Calculated effective hole mass and minimum direct gap of crystals of three elements

Listed below are the effective hole mass and minimum direct gap of 10 crystals of three elements. All values are calculated, with PBE+rVV10L as the method and VASP 6.6.1 as the program. Structural relaxation had been carried out in advance with rVV10, and the resulting geometries were used as given.

| crystal | structure | hole mass (mₑ) | minimum direct gap (eV) |
|---|---|---|---|
| PbSeO3 | P2_1/m | 2.012 | 2.76 |
| Hf3TiS8 | P-3m1 | 0.784 | 0.43 |
| GeSnO2 | P4mm | 1.106 | 2.01 |
| PtSn3S8 | P-3m1 | 1.984 | 1.34 |
| SnPbO2 | Cmc2_1 | 1.552 | 1.61 |
| MgSnO2 | P4mm | 1.739 | 1.94 |
| WMo3O12 | Pm | 1.793 | 2.31 |
| Ge2SeS | Pmc2_1 | 0.560 | 1.24 |
| GeSnS2 | Pmc2_1 | 0.782 | 1.30 |
| CdSnO2 | P4mm | 0.805 | 1.19 |

The effective hole mass ranges from 0.560 mₑ for Ge2SeS to 2.012 mₑ for PbSeO3. A larger minimum direct gap is, for the most part, accompanied by a larger effective hole mass. This does not hold for GeSnO2 and PtSn3S8. The minimum direct gap is 2.01 eV for GeSnO2 and 1.34 eV for PtSn3S8, while the effective hole mass is 1.106 mₑ and 1.984 mₑ, so the effective hole mass of GeSnO2 is smaller. The 3 crystals that contain germanium have a mean effective hole mass of 0.816 mₑ, compared with 1.524 mₑ for the others.